### Calculated volume per atom, formation energy and maximum zone-centre phonon frequency without LO shift of crystals of four elements

The table lists volume per atom, formation energy and maximum zone-centre phonon frequency without LO shift for 11 crystals of four elements, calculated with SevenNet-l3i5 in SevenNet. The formula alone fixes the mean atomic mass, so no calculation enters that column.

| crystal | structure | volume per atom (Å³) | mean atomic mass (u) | formation energy (eV/atom) | max. phonon at Γ, no LO shift (cm⁻¹) |
|---|---|---|---|---|---|
| Cs3NbAl2C3 | P-62m | 22.539 | 65 | 0.3951 | 740 |
| Zn5CdTe5O | P3m1 | 27.753 | 91 | -0.4527 | 502 |
| ScNbSiGe | Pmc2_1 | 17.190 | 60 | -0.6435 | 371 |
| Mg4Te2SeS | P4/mmm | 23.223 | 58 | -0.9769 | 272 |
| Na2Ge2Br3Cl3 | P-4m2 | 30.809 | 54 | -1.0152 | 184 |
| BaSrNCl | R3m | 25.950 | 69 | -1.4048 | 347 |
| Sr2PtTeO6 | I4/m | 13.900 | 59 | -1.6319 | 470 |
| YMg2TaO6 | P4/mmm | 14.127 | 41 | -2.2395 | 804 |
| Sr2MgB2O6 | C2/m | 11.722 | 29 | -2.8116 | 1218 |
| CaSc2NbO6 | R32 | 12.749 | 32 | -2.9248 | 655 |
| CsLaZr2O6 | Amm2 | 15.220 | 55 | -3.0802 | 689 |

At the top in maximum zone-centre phonon frequency without LO shift stands Sr2MgB2O6 with 1218 cm⁻¹, at the bottom Na2Ge2Br3Cl3 with 184 cm⁻¹. A larger volume per atom mostly comes with a lower maximum zone-centre phonon frequency without LO shift. Not every pair follows the rule. The volume per atom of Cs3NbAl2C3 is larger than that of Sr2PtTeO6, 22.539 Å³ against 13.900 Å³, yet its maximum zone-centre phonon frequency without LO shift, 740 cm⁻¹, is higher than that of Sr2PtTeO6, 470 cm⁻¹.